For 16 films that contain titanium, the surface energy, work function and density of states near the Fermi level come from calculations with PBE in CP2K 2026.2. The table collects them.

```
crystal          crystal structure    film  surface energy (J/m²)  work function (eV)  DOS within 0.2 eV of the Fermi level (states/eV per atom)
Ti2Zn(001)                  I4/mmm  10.7 Å                    2.4                 3.6                                                        1.4
Ti3Ta2NbC6(100)               C2/m  14.0 Å                    3.6                 4.0                                                        0.4
TiH2(101)                   I4/mmm   5.1 Å                    1.3                 4.3                                                        0.7
ZrTiC2(010)                   Pmmn   6.8 Å                    1.5                 4.1                                                        0.2
Ti2SiGe(110)                  P2/m   4.5 Å                    1.2                 4.5                                                        0.7
Ti2N(001)                   rutile   6.0 Å                    2.7                 2.9                                                        1.0
TiGe2(010)                    Fddd  10.7 Å                    1.3                 4.6                                                        0.5
TiInAs2(11-20)                P3m1   4.2 Å                    0.4                 4.7                                                        0.7
HfTiH4(11-20)                 R-3m   9.9 Å                    1.6                 3.0                                                        0.5
TiVW2N2(100)                  Imm2   6.3 Å                    2.0                 3.9                                                        0.7
TiTaGe2(010)                  Amm2   7.6 Å                    1.6                 3.6                                                        0.8
Ti2GaAs3(11-20)              P-6m2   5.4 Å                    0.9                 4.7                                                        0.5
ZrTiSi4(110)                  F222   4.3 Å                    1.8                 3.7                                                        0.4
TiMo4(010)                    Fmmm   4.5 Å                    2.6                 4.2                                                        1.3
TiRu2W(110)                 P4/mmm  12.5 Å                    2.4                 4.5                                                        0.9
ZrTiN2(11-20)                 R-3m   4.7 Å                    2.7                 3.1                                                        0.5
```

- Crystals with a larger work function mostly have a lower surface energy.
- Compare Ti3Ta2NbC6(100) with HfTiH4(11-20). The work function is 4.0 eV for Ti3Ta2NbC6(100) and 3.0 eV for HfTiH4(11-20). The surface energy is 3.6 J/m² for Ti3Ta2NbC6(100) and 1.6 J/m² for HfTiH4(11-20), so it is higher for the crystal with the larger work function.
- Likewise, TiMo4(010) and TiTaGe2(010) run against the tendency. For TiMo4(010), the work function is 4.2 eV and the surface energy is 2.6 J/m². For TiTaGe2(010), the values are 3.6 eV and 1.6 J/m². So TiMo4(010) has the larger work function but the higher surface energy.